This memo covers 16 crystals that contain osmium. For each, formation energy and shear modulus were calculated with PET-OMat-S, using UPET 0.3.1.

| crystal | structure | formation energy (eV/atom) | shear modulus (GPa) |
|---|---|---|---|
| HfTiOs2As2 | Amm2 | −0.514 | 57 |
| Lu3ScOs8 | P3m1 | −0.394 | 59 |
| Ru3OsAs8 | C2/m | −0.318 | 101 |
| Ta4Fe2IrOs | R-3m | −0.273 | 53 |
| Fe3OsB4 | Pm | −0.244 | 108 |
| FeNi2OsB4 | Pm | −0.199 | 110 |
| MnGaPtOs | R3m | −0.191 | 72 |
| RbOs2S6 | Fd-3m | −0.131 | 29 |
| KOs2S6 | Fd-3m | −0.112 | 27 |
| CoOsSb4 | P2/m | −0.072 | 71 |
| VOsSb | half-Heusler | −0.067 | 25 |
| CrFeOs2Sb6As2 | Cm | −0.001 | 69 |
| In12FeOs3 | Amm2 | 0.029 | 49 |
| Co2Os | C2/c | 0.073 | 134 |
| Pt2Os | Immm | 0.127 | 120 |
| MgHfOs2C4 | P4mm | 0.345 | 52 |

The shear modulus does not follow the formation energy in any clear way in this set. Mean formation energy: −0.278 eV/atom for the 3 crystals that contain arsenic, −0.085 eV/atom for the rest. The formation energy of MgHfOs2C4 is the highest in the set (0.345 eV/atom). The formation energy of HfTiOs2As2 is the lowest (−0.514 eV/atom).